The band gap, effective hole mass and effective electron mass were calculated for 9 crystals of space group R3m. The method is PBE. The program is FLEUR. Relaxation of the structures was done earlier, with PBEsol. Mean atomic mass is fixed by the formula. It is not an output of the calculations.

```
crystal,band gap (eV),mean atomic mass (u),hole mass (mₑ),electron mass (mₑ)
MgCdTe2,1.4,98,0.27,0.12
MgZnSe2,1.7,62,0.32,0.13
CdPb3Se3S,0.4,125,0.22,0.14
BeHgS2,0.9,68,0.36,0.15
MgPbSeS,0.8,86,0.30,0.28
B2SbAs,0.7,55,0.23,0.30
ZrSiC2,1.0,36,0.76,0.49
HfTiPb2O6,2.6,74,0.61,1.18
ScAlO3,4.1,24,0.91,1.61
```

The effective electron mass is largest for ScAlO3 (1.61 mₑ) and smallest for MgCdTe2 (0.12 mₑ). The effective electron mass and the effective hole mass tend to rise together. A larger effective electron mass mostly goes with a larger effective hole mass. One exception is B2SbAs. It has a larger effective electron mass than MgZnSe2 (0.30 mₑ against 0.13 mₑ), but a smaller effective hole mass (0.23 mₑ against 0.32 mₑ). Split the table into the 3 crystals that contain magnesium and the rest. The mean effective electron mass is 0.18 mₑ for the first group and 0.65 mₑ for the second.

With PBE, band gaps usually come out smaller than measured.